# Calculated lattice parameter a, density and maximum zone-centre phonon frequency without LO shift for crystals with the rock-salt structure

The following 16 crystals with the rock-salt structure were calculated with PET-OMat-S in UPET, and the table reports their lattice parameter a, density and maximum zone-centre phonon frequency without LO shift.

| crystal | a (Å) | density (g/cm³) | max. phonon at Γ, no LO shift (cm⁻¹) |
|---|---|---|---|
| CsCl | 7.08 | 3.1 | 86.5 |
| CaO | 4.84 | 3.3 | 255.4 |
| MgSe | 5.51 | 4.1 | 177.1 |
| MgSn | 6.00 | 4.4 | 201.9 |
| SrTe | 6.73 | 4.7 | 110.5 |
| SrO | 5.20 | 4.9 | 197.2 |
| TiN | 4.25 | 5.3 | 486.6 |
| InP | 5.54 | 5.7 | 130.8 |
| YSe | 5.77 | 5.8 | 200.2 |
| InTe | 6.29 | 6.5 | 67.1 |
| CuO | 4.24 | 6.9 | 302.1 |
| GaN | 4.28 | 7.1 | 204.8 |
| YBi | 6.34 | 7.8 | 131.9 |
| SnBi | 6.35 | 8.5 | 66.5 |
| TmAs | 5.75 | 8.5 | 151.7 |
| MoN | 4.34 | 8.9 | 209.0 |

In this set of crystals, the density shows no clear dependence on the lattice parameter a. YSe and TmAs have nearly the same lattice parameter a (5.77 Å and 5.75 Å) but clearly different densities (5.8 g/cm³ and 8.5 g/cm³).